We look at 10 crystals that contain silver in this table. The density and mean nearest-neighbour distance were calculated with PBEsol, using SIESTA 5.4.2. The mean atomic mass is not a calculated result. It follows from the formula.

| crystal | structure | density (g/cm³) | mean atomic mass (u) | mean nearest-neighbour distance (Å) |
|---|---|---|---|---|
| LaAgSO | P3m1 | 5.7 | 73.7 | 2.4111 |
| AgSn2 | R-3m | 7.6 | 115.1 | 2.8652 |
| Mg5Zn5AgAu | Pm | 6.0 | 62.8 | 2.7703 |
| Ag3Bi | Cu3Au type | 11.0 | 133.1 | 3.0506 |
| In2CuAgSe4 | I-4 | 5.6 | 89.6 | 2.5030 |
| AgSe | rock salt | 7.7 | 93.4 | 2.7185 |
| Ag2Te | P2_1/c | 8.6 | 114.4 | 2.8398 |
| Al3Cu2Ag | P2/m | 6.1 | 52.7 | 2.6189 |
| Ag3Au3Sb2 | R3m | 12.7 | 144.8 | 2.8932 |
| In4Ag3AuI4N4 | C2 | 6.7 | 96.5 | 2.3115 |

Ag3Bi has the largest mean nearest-neighbour distance in the table, at 3.0506 Å. In4Ag3AuI4N4 has the smallest mean nearest-neighbour distance, at 2.3115 Å. Crystals with a larger mean nearest-neighbour distance tend to have a higher density as well.

Compare Mg5Zn5AgAu with In4Ag3AuI4N4. The mean nearest-neighbour distance is 2.7703 Å for Mg5Zn5AgAu and 2.3115 Å for In4Ag3AuI4N4. By the tendency, you would expect the opposite of what we find: the density of Mg5Zn5AgAu is lower, 6.0 g/cm³ against 6.7 g/cm³. Here is a pair with almost the same mean nearest-neighbour distance: AgSn2 at 2.8652 Å, Ag3Au3Sb2 at 2.8932 Å. The density tells them apart. It is 7.6 g/cm³ for AgSn2 and 12.7 g/cm³ for Ag3Au3Sb2.